The table lists the formation energy, volume per atom and band gap of 8 crystals that contain bismuth. All values were calculated with r2SCAN+D3(BJ) in VASP 6.6.1.

| crystal | structure | formation energy (eV/atom) | volume per atom (Å³) | band gap (eV) |
|---|---|---|---|---|
| Bi3As5 | R3m | -0.0066 | 26.7 | 0.000 |
| Bi5SbTe4S5 | Cm | -0.3314 | 30.0 | 0.545 |
| BiI | rock salt | 0.1538 | 37.0 | 0.000 |
| ScIn2Bi2As | P-6m2 | -0.2838 | 35.0 | 0.000 |
| InBiTeS2 | Pm | -0.4822 | 27.3 | 0.852 |
| InBi2SbTe6 | Cm | -0.2565 | 33.6 | 0.477 |
| BiSbTe3 | P2_1/m | -0.2005 | 34.0 | 0.498 |
| Bi2TeSe2 | C2/m | -0.3876 | 31.1 | 0.579 |

A mean band gap of 0.590 eV is found for the 5 crystals that contain tellurium. The other crystals give a mean of 0.000 eV. In most cases, a larger band gap goes with a lower formation energy. BiSbTe3 runs against this tendency when compared with ScIn2Bi2As. Its band gap is larger, with 0.498 eV as opposed to 0.000 eV. Its formation energy, however, is higher, with -0.2005 eV/atom as opposed to -0.2838 eV/atom.